For 7 mercury-doped crystals, the change in volume per atom and substitution energy were computed with SevenNet-l3i5 using SevenNet, and the results are collected in the following table.

```
crystal,crystal structure,defect,change in volume (%),substitution energy (eV)
TaAl3,I4/mmm,"Hg-doped, cell of 36 atoms",1.1,1.44
LiZnN,half-Heusler,"Hg-doped, cell of 48 atoms",4.3,4.50
Mg2Cd3Te5,R3m,"Hg-doped, cell of 30 atoms",0.2,0.64
Li2CdPb,Heusler,"Hg-doped, cell of 32 atoms",0.3,-0.07
ScAlInN3,P3m1,"Hg-doped, cell of 36 atoms",0.4,2.93
InN,wurtzite,"Hg-doped, cell of 36 atoms",0.4,2.70
AlInAsP,R3m,"Hg-doped, cell of 28 atoms",-0.4,0.89
```

- Of the crystals listed, Hg-doped LiZnN has the largest change in volume per atom, 4.3 %, and Hg-doped AlInAsP has the smallest change in volume per atom, -0.4 %.
- The substitution energies roughly follow the changes in volume per atom, with the higher substitution energies found mostly among the crystals of larger change in volume per atom.
- This does not hold for Hg-doped Li2CdPb compared with Hg-doped AlInAsP. With a larger change in volume per atom, 0.3 % versus -0.4 %, Hg-doped Li2CdPb nonetheless has a lower substitution energy, -0.07 eV versus 0.89 eV.
- A mean change in volume per atom of 1.7 % is obtained for the 3 crystals that contain nitrogen, compared with 0.3 % for the others.

The defects are neutral, and their energies refer to atoms exchanged with the pure elements.